This entry collects electron affinity, minimum direct gap and ionisation energy of 9 films that contain strontium, each obtained with LDA in VASP. All crystal structures are those relaxed with HSE06 before the present runs.

| crystal | crystal structure | film | electron affinity (eV) | minimum direct gap (eV) | ionisation energy (eV) |
|---|---|---|---|---|---|
| SrTa2O6(10-11) | P-31m | 10.4 Å | 3.14 | 4.36 | 7.43 |
| SrO2(100) | Cmcm | 12.9 Å | 1.94 | 2.39 | 4.29 |
| SrAlGaSe4(100) | P4/nbm | 11.5 Å | 4.21 | 2.09 | 6.19 |
| Sr5TeSe4(001) | I4/m | 12.6 Å | 2.76 | 2.01 | 4.77 |
| SrW2O6(010) | C2/m | 8.8 Å | 4.61 | 1.71 | 6.23 |
| SrS3(010) | Aea2 | 16.1 Å | 3.93 | 1.15 | 5.08 |
| SrMg2As2(11-20) | P-3m1 | 13.2 Å | 3.33 | 1.13 | 4.46 |
| Sr2MgSb2(110) | Cmc2_1 | 9.2 Å | 2.61 | 0.73 | 3.35 |
| Sr2ZnCu2S2O2(100) | I4/mmm | 6.0 Å | 3.89 | 0.24 | 4.13 |

Where the minimum direct gap is larger, the ionisation energy is mostly higher too. The tendency does not hold for SrO2(100) and SrW2O6(010). With a larger minimum direct gap (2.39 eV against 1.71 eV), SrO2(100) still has a lower ionisation energy (4.29 eV against 6.23 eV).